The table below gives the ionisation energy and minimum direct gap of 9 films with (11-20) faces. All values were calculated with r2SCAN in VASP 6.6.1.

```
crystal,crystal structure,film,ionisation energy (eV),minimum direct gap (eV)
AlInP2(11-20),R3m,6.0 Å,5.7,0.95
Si2GeSnC2(11-20),P3m1,3.5 Å,5.2,1.15
Ge3Sn(11-20),R3m,"8.3 Å, H-capped",4.6,1.21
CdSiSbN(11-20),P3m1,3.9 Å,5.1,1.97
CdS(11-20),wurtzite,10.3 Å,6.3,2.18
Cd4HgS5(11-20),R3m,4.1 Å,6.1,2.21
SiC(11-20),wurtzite,"9.2 Å, H-capped",5.3,3.25
MgS(11-20),wurtzite,10.1 Å,6.7,4.07
LaAlO3(11-20),R-3c,8.0 Å,6.4,4.40
```

On the whole, a higher ionisation energy goes together with a larger minimum direct gap in this table. Compare AlInP2(11-20) with CdSiSbN(11-20). The ionisation energy of AlInP2(11-20) is higher (5.7 eV against 5.1 eV), while its minimum direct gap is smaller (0.95 eV against 1.97 eV), contrary to the tendency. No crystal in the table exceeds the ionisation energy of MgS(11-20), which is 6.7 eV, and none falls below that of Ge3Sn(11-20), which is 4.6 eV.